The table below lists the longitudinal speed of sound, maximum zone-centre phonon frequency without LO shift and formation energy of 13 crystals that contain indium, all calculated with PET-OMat-S+D3(BJ) in UPET.

```
crystal             longitudinal speed of sound (km/s)  max. phonon at Γ, no LO shift (cm⁻¹)  formation energy (eV/atom)
VInC2 (P6_3mc)                                     5.9                                 899.3                      0.7122
GaIn2N3 (Immm)                                     6.3                                 535.0                      0.0667
In3BN4 (Cmc2_1)                                    6.0                                 729.0                     -0.0720
In2GeTe (I-42d)                                    3.5                                 236.5                     -0.0981
InAs (zinc blende)                                 4.0                                 208.7                     -0.1662
Ga2In4As3P3 (Cm)                                   4.5                                 331.9                     -0.2100
GaInN2 (P3m1)                                      6.2                                 640.6                     -0.2594
Ga5InP6 (Cm)                                       5.7                                 382.7                     -0.3520
AlGaInN3 (C2/m)                                    7.1                                 662.4                     -0.3915
AlGa2In3N6 (P3m1)                                  6.3                                 737.9                     -0.3954
InAlN2 (P-4m2)                                     7.0                                 629.5                     -0.7308
AlInBN3 (P2_1)                                     8.4                                 898.0                     -0.8063
Sc3In2N5 (R-3m)                                    7.5                                 640.9                     -1.2041
```

In most cases, the crystal with the higher formation energy has the lower longitudinal speed of sound. GaIn2N3 and Ga5InP6 go against this. The formation energy is higher for GaIn2N3 (0.0667 eV/atom) than for Ga5InP6 (-0.3520 eV/atom), whereas the longitudinal speed of sound of GaIn2N3, 6.3 km/s, is higher than that of Ga5InP6, 5.7 km/s. A second exception is VInC2 compared with In2GeTe: the formation energy of VInC2 is higher (0.7122 eV/atom against -0.0981 eV/atom), yet its longitudinal speed of sound is higher (5.9 km/s against 3.5 km/s).